## Formation energy and minimum direct gap across crystals of three elements

The table lists 8 crystals of three elements with their formation energy and minimum direct gap. I calculated all values with PBE in VASP 6.6.1.

| crystal | structure | formation energy (eV/atom) | minimum direct gap (eV) |
|---|---|---|---|
| Zr3HfO8 | C2/m | −3.4470 | 3.6 |
| K4P3Cl3 | Cm | −1.0278 | 1.9 |
| Ba3TiO5 | I4/mcm | −2.8921 | 2.8 |
| ZrSn3O8 | P3m1 | −1.7415 | 2.1 |
| Zn2As2O7 | C2/m | −1.2787 | 2.1 |
| HfGe3O8 | Pmmm | −2.0297 | 1.0 |
| LuInO3 | Pnma | −2.5517 | 2.5 |
| Zn6HgTe7 | R3m | −0.4106 | 0.4 |

On the whole, a larger minimum direct gap mostly comes with a lower formation energy here. I note an exception in Zn2As2O7 and HfGe3O8. The minimum direct gap is 2.1 eV for Zn2As2O7 and 1.0 eV for HfGe3O8, and the formation energy is −1.2787 eV/atom and −2.0297 eV/atom, so the formation energy of Zn2As2O7 is higher. The highest formation energy in the table belongs to Zn6HgTe7, at −0.4106 eV/atom, and the lowest to Zr3HfO8, at −3.4470 eV/atom.